This table covers 16 crystals of three elements. For each, it gives the formation energy, elastic constant C33, elastic constant C12 and elastic constant C13, calculated with MACE-MPA-0 in MACE.

\begin{tabular}{lrrrr}
\hline
crystal & formation energy (eV/atom) & C33 (GPa) & C12 (GPa) & C13 (GPa) \\
\hline
NbVMo2 (P4/mmm) & -0.0786 & 415.6 & 260.70 & 145.1 \\
WSiGe (P4mm) & -0.1383 & 408.7 & 159.34 & 118.1 \\
Ti3NbC4 (R-3m) & -0.8097 & 510.3 & 143.55 & 166.6 \\
CoPt2Si6 (P-3m1) & -0.4296 & 229.5 & 135.82 & 139.5 \\
Ga2In3N5 (R-3m) & 0.1849 & 346.1 & 133.71 & 96.8 \\
Al5GaN6 (P31m) & -1.3058 & 319.3 & 127.63 & 84.0 \\
Al2Co6C (P4/mmm) & -0.2342 & 254.0 & 102.79 & 167.3 \\
In2Fe4Co (R-3m) & 0.1458 & 229.9 & 101.27 & 82.6 \\
AlIn3N4 (P3m1) & -0.2609 & 255.2 & 91.45 & 84.3 \\
YSc3B8 (P6/mmm) & -0.7620 & 378.2 & 66.42 & 113.1 \\
BaHfS2 (R3m) & -1.2445 & 113.0 & 46.53 & 40.6 \\
Zn2HgS3 (P3m1) & -0.5572 & 119.0 & 39.84 & 39.4 \\
La2Al8Ni (P4/mmm) & -0.3626 & 110.6 & 34.99 & 35.7 \\
Na3AgO2 (R-3m) & -0.9465 & 45.1 & 31.32 & 25.0 \\
MgZnTe2 (R3m) & -0.6856 & 74.5 & 29.19 & 24.9 \\
MgFeTe2 (P-4m2) & -0.2735 & 51.8 & 26.01 & 34.5 \\
\hline
\end{tabular}

For elastic constant C13, Al2Co6C stands at the top with 167.3 GPa. MgZnTe2 stands at the bottom with 24.9 GPa. A trend links the two properties. When the elastic constant C12 is higher, the elastic constant C13 is usually higher as well. WSiGe and Al2Co6C go against this trend. The elastic constant C12 of WSiGe is higher (159.34 GPa against 102.79 GPa). Yet its elastic constant C13 is lower: 118.1 GPa against 167.3 GPa. Al2Co6C and In2Fe4Co nearly match in elastic constant C12: 102.79 GPa against 101.27 GPa. In elastic constant C13 they do not: 167.3 GPa against 82.6 GPa. For the 3 crystals that contain cobalt, the elastic constant C13 averages 129.8 GPa. The remaining crystals average 77.5 GPa.